## Crystals that contain ruthenium: basal-plane Drude plasma energy, c-axis product of resistivity and mean free path and mean nearest-neighbour distance

For 13 crystals that contain ruthenium, the basal-plane Drude plasma energy, c-axis product of resistivity and mean free path and mean nearest-neighbour distance below were calculated with r2SCAN using the unnamed code.

```
crystal            basal-plane Drude plasma energy (eV)  c-axis product of resistivity and mean free path (×10⁻¹⁶ Ω m²)  mean nearest-neighbour distance (Å)
RhRu (P3m1)                                       8.444                                                            7.57                               2.6411
RhRu (P4/nmm)                                     9.496                                                            5.18                               2.6646
TaNbRu2 (P4/mmm)                                  5.774                                                            8.31                               2.7084
Ta2CuRu (I4/mmm)                                  5.841                                                            8.49                               2.7576
LaRuSi3 (I4mm)                                    3.841                                                           12.48                               2.5216
Ta2AlRu3 (P4/mmm)                                 4.705                                                           58.86                               2.6757
Al2CuRu3 (P4/mmm)                                 6.658                                                            8.82                               2.5664
NiAgRu2 (P4/mmm)                                  7.096                                                            8.04                               2.5859
TaAl2Ru3 (P4/mmm)                                 5.066                                                           13.11                               2.6252
TaCuRhRu (P4mm)                                   4.217                                                           22.61                               2.6239
CuPtIrRu (P4mm)                                   6.299                                                           12.09                               2.6353
AgIrRuMo (P3m1)                                   6.924                                                           15.51                               2.6757
Zr2RuN3 (P-3m1)                                   4.610                                                           10.57                               2.2151
```

RhRu (P4/nmm) has the highest basal-plane Drude plasma energy in the table (9.496 eV), LaRuSi3 the lowest basal-plane Drude plasma energy (3.841 eV). Crystals with a larger c-axis product of resistivity and mean free path mostly have a lower basal-plane Drude plasma energy. AgIrRuMo and TaNbRu2 run against the tendency. AgIrRuMo has the larger c-axis product of resistivity and mean free path, 15.51 ×10⁻¹⁶ Ω m² against 8.31 ×10⁻¹⁶ Ω m², yet the higher basal-plane Drude plasma energy, 6.924 eV against 5.774 eV. The 3 crystals that contain rhodium have a mean basal-plane Drude plasma energy of 7.386 eV, the others one of 5.681 eV.

These calculations say nothing about whether every crystal listed can be made. Some of them exist only on paper.